For 17 sheets that contain palladium, we calculated the layer spacing and mean nearest-neighbour distance. The calculations used PBE+D3(BJ) and were carried out in VASP 6.6.1.

```json
[
  {"crystal": "Pd3P2S8", "form": "3 layers", "layer spacing (Å)": 7.30, "mean nearest-neighbour distance (Å)": 2.1108},
  {"crystal": "Nb2PdS3O3", "form": "2 layers", "layer spacing (Å)": 5.54, "mean nearest-neighbour distance (Å)": 2.1649},
  {"crystal": "TiPdMoS6", "form": "2 layers", "layer spacing (Å)": 5.62, "mean nearest-neighbour distance (Å)": 2.3790},
  {"crystal": "PdPtS4", "form": "2 layers", "layer spacing (Å)": 4.70, "mean nearest-neighbour distance (Å)": 2.3831},
  {"crystal": "Nb2PdS6", "form": "2 layers", "layer spacing (Å)": 5.72, "mean nearest-neighbour distance (Å)": 2.4000},
  {"crystal": "ZrPdWS6", "form": "2 layers", "layer spacing (Å)": 5.60, "mean nearest-neighbour distance (Å)": 2.4027},
  {"crystal": "Ta2PdS6", "form": "2 layers", "layer spacing (Å)": 5.74, "mean nearest-neighbour distance (Å)": 2.4031},
  {"crystal": "Ta2PdSe2S4", "form": "2 layers", "layer spacing (Å)": 5.90, "mean nearest-neighbour distance (Å)": 2.4343},
  {"crystal": "Ta2PdSe3S3", "form": "2 layers", "layer spacing (Å)": 5.96, "mean nearest-neighbour distance (Å)": 2.4478},
  {"crystal": "Nb2PdSe3S3", "form": "2 layers", "layer spacing (Å)": 5.94, "mean nearest-neighbour distance (Å)": 2.4602},
  {"crystal": "TiPdMoSe6", "form": "2 layers", "layer spacing (Å)": 6.01, "mean nearest-neighbour distance (Å)": 2.5120},
  {"crystal": "Ta2PdSe6", "form": "2 layers", "layer spacing (Å)": 6.09, "mean nearest-neighbour distance (Å)": 2.5323},
  {"crystal": "PdPtAsI", "form": "2 layers", "layer spacing (Å)": 6.16, "mean nearest-neighbour distance (Å)": 2.5573},
  {"crystal": "TiPd2Te4Se2", "form": "2 layers", "layer spacing (Å)": 16.15, "mean nearest-neighbour distance (Å)": 2.6523},
  {"crystal": "PdAs2", "form": "5 layers", "layer spacing (Å)": 5.80, "mean nearest-neighbour distance (Å)": 2.7021},
  {"crystal": "AlPd4RuI2", "form": "2 layers", "layer spacing (Å)": 10.35, "mean nearest-neighbour distance (Å)": 2.7087},
  {"crystal": "ScPd5I2", "form": "2 layers", "layer spacing (Å)": 9.75, "mean nearest-neighbour distance (Å)": 2.7414}
]
```

Of all the crystals here, ScPd5I2 has the largest mean nearest-neighbour distance, at 2.7414 Å. Pd3P2S8 has the smallest, at 2.1108 Å. As a rule, the mean nearest-neighbour distance is larger where the layer spacing is larger. Pd3P2S8 and PdAs2 break the pattern. The layer spacing of Pd3P2S8, 7.30 Å, is larger than the 5.80 Å of PdAs2. Even so, its mean nearest-neighbour distance is smaller: 2.1108 Å against 2.7021 Å.